The band gap, shear modulus and effective hole mass given here for 9 crystals of 5 elements were calculated, with LDA as the method and VASP 6.6.1 as the code.

| crystal | structure | band gap (eV) | shear modulus (GPa) | hole mass (mₑ) |
|---|---|---|---|---|
| Hf4TiSi2SnO16 | P-4m2 | 3.76 | 72.6 | 7.57 |
| BaSrTiSnO6 | F-43m | 3.14 | 108.4 | 1.04 |
| LaScAlBiO6 | R3 | 2.93 | 85.0 | 3.39 |
| BaSrTiSnO6 | Pmmm | 2.82 | 107.7 | 1.05 |
| Ba6Na2BiSbO12 | R-3 | 2.22 | 44.7 | 2.19 |
| K2SnBiAsS6 | P3 | 1.29 | 15.8 | 0.81 |
| ZnCd3TeSe2S | Cm | 0.50 | 18.8 | 0.16 |
| BaSr2Al3Si3H3 | R3 | 0.45 | 44.3 | 0.54 |
| ZrTiSn2S2O4 | I4mm | 0.43 | 35.2 | 0.34 |

BaSrTiSnO6 (F-43m) has the highest shear modulus in the table, 108.4 GPa, and K2SnBiAsS6 the lowest, 15.8 GPa. In most cases, the crystal with the larger band gap also has the higher shear modulus. An example that does not fit is Hf4TiSi2SnO16, whose band gap (3.76 eV) is larger than that of BaSrTiSnO6 (Pmmm) (2.82 eV), although its shear modulus (72.6 GPa) is lower than that of BaSrTiSnO6 (Pmmm) (107.7 GPa). Splitting the table helps here: 3 crystals contain sulfur, with a mean shear modulus of 23.3 GPa, while the other crystals average 77.1 GPa.